I calculated the density, volume per atom and effective electron mass of 9 crystals that contain lead with PBEsol in SIESTA 5.4.2, and the table below lists the results.

| crystal | structure | density (g/cm³) | volume per atom (Å³) | electron mass (mₑ) |
|---|---|---|---|---|
| MgSn2Pb3Te6 | C2/m | 7.2 | 31.80 | 0.183 |
| CdPbSeS | R3m | 7.4 | 24.10 | 0.204 |
| Sr2HfPbO6 | Amm2 | 7.4 | 14.67 | 0.236 |
| ZrTiPb2O6 | P4/mmm | 8.2 | 13.18 | 0.266 |
| Cs4CdPb3Br12 | Im-3m | 4.8 | 38.69 | 0.276 |
| PbZrO3 | Amm2 | 7.9 | 14.49 | 0.322 |
| ZrSnPb2O6 | Cm | 8.4 | 14.30 | 0.343 |
| ZrTiPb2O6 | P4mm | 8.0 | 13.51 | 0.813 |
| BaHf2PbO6 | Pmm2 | 9.3 | 14.26 | 0.887 |

The largest effective electron mass here belongs to BaHf2PbO6, at 0.887 mₑ. At the other end is MgSn2Pb3Te6, with 0.183 mₑ. Where the density is higher, the effective electron mass tends to be larger too, with some exceptions. Compare CdPbSeS with Cs4CdPb3Br12: the first has the higher density (7.4 g/cm³ against 4.8 g/cm³) and still the smaller effective electron mass (0.204 mₑ against 0.276 mₑ). PbZrO3 and ZrTiPb2O6 (P4mm) have nearly the same density (7.9 g/cm³ and 8.0 g/cm³), but clearly different values of effective electron mass: 0.322 mₑ and 0.813 mₑ.

These results say nothing about whether each crystal can actually be made, and some exist only on paper.